**Table of band gap, bulk modulus, mean nearest-neighbour distance and minimum optical phonon frequency for crystals that contain oxygen**

The table lists band gap, bulk modulus, mean nearest-neighbour distance and minimum optical phonon frequency for 11 crystals that contain oxygen, calculated at the PBEsol level with the unnamed code.

| crystal | band gap (eV) | bulk modulus (GPa) | mean nearest-neighbour distance (Å) | min. optical phonon at Γ (cm⁻¹) |
|---|---|---|---|---|
| TaSbO4 (Cmmm) | 0.9 | 160.42 | 2.0282 | −190 |
| Y2TaP3O (Immm) | 0.0 | 119.12 | 2.3858 | −111 |
| Ca3MgO4 (P4/mmm) | 3.7 | 120.02 | 2.2327 | −63 |
| Ba2TiPbO6 (Fm-3m) | 1.6 | 147.74 | 2.1688 | −27 |
| Ba3BPO3 (P6_3/mmc) | 1.3 | 49.34 | 2.1287 | 47 |
| MgZn4CdO6 (Cm) | 0.7 | 131.85 | 1.9808 | 54 |
| Na2GeO2 (P2_12_12_1) | 2.6 | 40.98 | 2.0333 | 65 |
| KLaRu2O6 (Amm2) | 0.0 | 169.96 | 2.0747 | 109 |
| SrPtTeO6 (P312) | 2.3 | 104.14 | 2.0265 | 124 |
| TiGeN2O (Cc) | 2.6 | 82.57 | 1.8024 | 129 |
| GaIrO4 (I4_1md) | 0.0 | 240.36 | 1.9281 | 143 |

The mean nearest-neighbour distance ranges from 1.8024 Å for TiGeN2O to 2.3858 Å for Y2TaP3O. In general, the mean nearest-neighbour distance is smaller where the minimum optical phonon frequency is higher. Ba2TiPbO6 and TaSbO4 go against this tendency: Ba2TiPbO6 has the higher minimum optical phonon frequency (−27 cm⁻¹ against −190 cm⁻¹), yet its mean nearest-neighbour distance is larger (2.1688 Å against 2.0282 Å). Imaginary phonon frequencies appear in this table with a negative sign. A structure with such frequencies is not stable in this form.